### Computed maximum atomic spin moment and maximum gap near the Fermi level of selected palladium-doped crystals

This table collects calculated maximum atomic spin moment and maximum gap near the Fermi level for 9 palladium-doped crystals, obtained with r2SCAN in the unnamed code.

```
crystal  crystal structure                      defect  max. spin moment of an atom (μB)  max. gap near the Fermi level (eV)
BiFeO3                 R3c  Pd-doped, cell of 30 atoms                             3.888                                0.65
ZnO            zinc blende  Pd-doped, cell of 32 atoms                             1.140                                0.85
ZnS               wurtzite  Pd-doped, cell of 36 atoms                             0.934                                1.67
CdS            zinc blende  Pd-doped, cell of 32 atoms                             0.917                                0.60
ZnSe              wurtzite  Pd-doped, cell of 36 atoms                             0.840                                1.06
LiF              rock salt  Pd-doped, cell of 54 atoms                             0.775                                3.16
LiNbO3                 R3c  Pd-doped, cell of 70 atoms                             0.772                                1.05
Ag2O3                 Fdd2  Pd-doped, cell of 30 atoms                             0.482                                0.32
AlCuO2            P6_3/mmc  Pd-doped, cell of 32 atoms                             0.349                                1.22
```

The maximum gap near the Fermi level does not follow the maximum atomic spin moment in any clear way for these crystals.